Computed mean nearest-neighbour distance, density, lattice parameter c and lattice parameter b, crystals of space group P2/c that contain oxygen

Below are the mean nearest-neighbour distance, density, lattice parameter c and lattice parameter b for 7 crystals of space group P2/c that contain oxygen. All values are my own calculations, done with PET-OMat-S in UPET 0.3.1.

```
crystal  mean nearest-neighbour distance (Å)  density (g/cm³)  c (Å)   b (Å)
ZrTiO4                                  1.97            4.272   5.83  5.5362
HfSiO4                                  1.82            6.618   5.42  5.3404
YTaO4                                   1.99            7.325   5.33  5.5541
TaInO4                                  1.98            7.951   5.22  5.8822
MnWO4                                   1.93            6.869   5.13  5.8497
PtWO4                                   1.94            9.905   5.11  6.0761
MgWO4                                   1.92            6.577   5.05  5.7446
```

I get the largest lattice parameter b for PtWO4, at 6.0761 Å, and the smallest lattice parameter b for HfSiO4, at 5.3404 Å. Sorting by density roughly sorts by lattice parameter b too, since higher densities tend to come with larger lattice parameters b. One pair that does not fit is HfSiO4 (density 6.618 g/cm³, lattice parameter b 5.3404 Å) and ZrTiO4 (density 4.272 g/cm³, lattice parameter b 5.5362 Å). The density of HfSiO4 is higher, and still its lattice parameter b is smaller.